Below, the bulk modulus, minimum optical phonon frequency, Poisson's ratio and longitudinal speed of sound of 13 crystals of three elements are shown. These values were obtained from PET-OMat-S calculations in UPET.

```
crystal            bulk modulus (GPa)  min. optical phonon at Γ (cm⁻¹)  Poisson's ratio  longitudinal speed of sound (km/s)
Zr2TiN3 (P2/m)                 239.84                            127.4            0.266                                 7.9
TiVP2 (Imm2)                   143.12                            192.6            0.259                                 7.4
FeRe3Si4 (R3)                  225.63                            108.5            0.315                                 5.6
PdRuSi4 (R-3m)                 146.44                             59.3            0.443                                 5.5
Rh4SiAs (R-3m)                 191.26                            116.6            0.349                                 5.4
Al8BiAs7 (Pmm2)                 62.28                             43.2            0.251                                 5.3
LaMn4In8 (I4/mmm)              164.91                             68.5            0.372                                 5.2
HfTi5Sn4 (P4/m)                103.41                             74.4            0.275                                 4.9
InCo2Cu (P3m1)                 116.13                             70.9            0.377                                 4.3
Li3AuCl4 (I4/mmm)               31.68                            -55.5            0.357                                 3.4
PdReS4 (Imma)                   38.44                           -113.7            0.266                                 3.4
Cd6HgTe7 (R3m)                  33.94                             14.6            0.333                                 3.0
NaHgSb (P4/nmm)                 22.95                             37.8            0.371                                 2.2
```

On the whole, the longitudinal speed of sound is higher in crystals whose minimum optical phonon frequency is higher. The trend is not without exceptions. HfTi5Sn4 is an exception. Its minimum optical phonon frequency is higher than that of PdRuSi4 (74.4 cm⁻¹ against 59.3 cm⁻¹). Yet its longitudinal speed of sound, 4.9 km/s, is lower than that of PdRuSi4, 5.5 km/s. InCo2Cu and Al8BiAs7 form a further exception. Minimum optical phonon frequency: 70.9 cm⁻¹ for InCo2Cu, 43.2 cm⁻¹ for Al8BiAs7. So the higher minimum optical phonon frequency belongs to InCo2Cu. Longitudinal speed of sound: 4.3 km/s for InCo2Cu, 5.3 km/s for Al8BiAs7. Against the tendency, the longitudinal speed of sound of InCo2Cu is lower. If only the 3 crystals that contain titanium are taken, the mean minimum optical phonon frequency is 131.5 cm⁻¹. For the others, the mean is 35.0 cm⁻¹. The minimum optical phonon frequency ranges from -113.7 cm⁻¹ for PdReS4 to 192.6 cm⁻¹ for TiVP2.

Negative values in the table stand for imaginary frequencies. Where such a value appears, the structure is not stable in the form given.